For 11 crystals that contain silicon, we calculated the elastic constant C13, Poisson's ratio and density with PBEsol, using CP2K. The results are given below.

```
crystal            C13 (GPa)  Poisson's ratio  density (g/cm³)
NiRuSi4 (P4/mmm)       151.5             0.37             5.37
TaSi2B (P3m1)          139.8             0.32             7.52
MoSi2 (P6_222)         128.4             0.21             6.31
NbSi2 (P6_222)          83.8             0.19             5.67
HfSiS4 (I4_1/amd)       63.5             0.29             4.53
Si5C (P3m1)             63.4             0.26             2.52
TiSiS4 (I4_1/amd)       57.1             0.31             3.00
SiGe9 (I-4m2)           41.4             0.22             4.84
Si5Ge (P3m1)            39.1             0.22             2.84
SrAlSiH (P3m1)          23.7             0.18             3.20
SiO2 (P4_12_12)          7.8             0.01             2.35
```

A higher density is, in most cases, accompanied by a higher elastic constant C13. SrAlSiH departs from this trend. Its density is higher than that of Si5C (3.20 g/cm³ against 2.52 g/cm³), yet its elastic constant C13 is lower (23.7 GPa against 63.4 GPa). Of the crystals in the table, NiRuSi4 has the highest elastic constant C13 (151.5 GPa) and SiO2 the lowest elastic constant C13 (7.8 GPa).